## Table of elastic constant C13, mean nearest-neighbour distance, elastic constant C12 and Young's modulus for crystals that contain mercury

The table lists elastic constant C13, mean nearest-neighbour distance, elastic constant C12 and Young's modulus for 15 crystals that contain mercury. All values were calculated with PET-OMat-S in UPET 0.3.1. Whether these crystals can all be made is not shown by such calculations. Some are purely hypothetical.

| crystal | C13 (GPa) | mean nearest-neighbour distance (Å) | C12 (GPa) | Young's modulus (GPa) |
|---|---|---|---|---|
| HgSn2Se3 (P-3m1) | 27 | 2.858 | 29.09 | 16.93 |
| Cd5HgTe4Se2 (P3m1) | 24 | 2.779 | 29.73 | 35.90 |
| Mg3HgTe3S (P3m1) | 26 | 2.692 | 30.07 | 34.41 |
| Hg5TeSe2S2 (R3m) | 28 | 2.659 | 33.09 | 39.12 |
| Li4NiHg2Sn (R3m) | 25 | 2.655 | 35.68 | 51.53 |
| Mg5Hg3Se4S4 (R3m) | 32 | 2.554 | 36.31 | 42.46 |
| Hg5Te4S (I4/mmm) | 27 | 2.891 | 37.29 | 41.00 |
| MgHg3SeS3 (R3m) | 33 | 2.564 | 39.03 | 43.68 |
| Mg3Hg3SeS5 (P3m1) | 34 | 2.524 | 42.45 | 46.53 |
| Mn2CdHgS4 (P3m1) | 41 | 2.476 | 47.61 | 46.31 |
| CaFe4HgO8 (R3m) | 83 | 2.019 | 90.79 | 132.78 |
| LiAl2HgPd4 (R-3m) | 85 | 2.597 | 101.14 | 77.05 |
| HgRu2Si (P4/mmm) | 123 | 2.609 | 124.37 | 177.82 |
| Ni6AuHg (P-6m2) | 126 | 2.529 | 146.38 | 120.50 |
| Ni4HgGe (P-6m2) | 82 | 2.445 | 193.26 | 58.18 |

The elastic constant C13 ranges from 24 GPa for Cd5HgTe4Se2 to 126 GPa for Ni6AuHg. The table shows a tendency. As the elastic constant C13 grows, the elastic constant C12 mostly grows as well. Compare HgSn2Se3 with Li4NiHg2Sn. The elastic constant C13 of HgSn2Se3 is higher: 27 GPa against 25 GPa. The elastic constant C12 of HgSn2Se3 is lower: 29.09 GPa against 35.68 GPa. The comparison of LiAl2HgPd4 with Ni4HgGe gives one more exception. The elastic constant C13 is 85 GPa for LiAl2HgPd4 and 82 GPa for Ni4HgGe, so LiAl2HgPd4 has the higher value. The elastic constant C12 is 101.14 GPa for LiAl2HgPd4 and 193.26 GPa for Ni4HgGe, which makes it lower for LiAl2HgPd4. For CaFe4HgO8 the elastic constant C13 is 83 GPa, close to the 82 GPa of Ni4HgGe. The elastic constant C12 of CaFe4HgO8, 90.79 GPa, differs clearly from the 193.26 GPa of Ni4HgGe.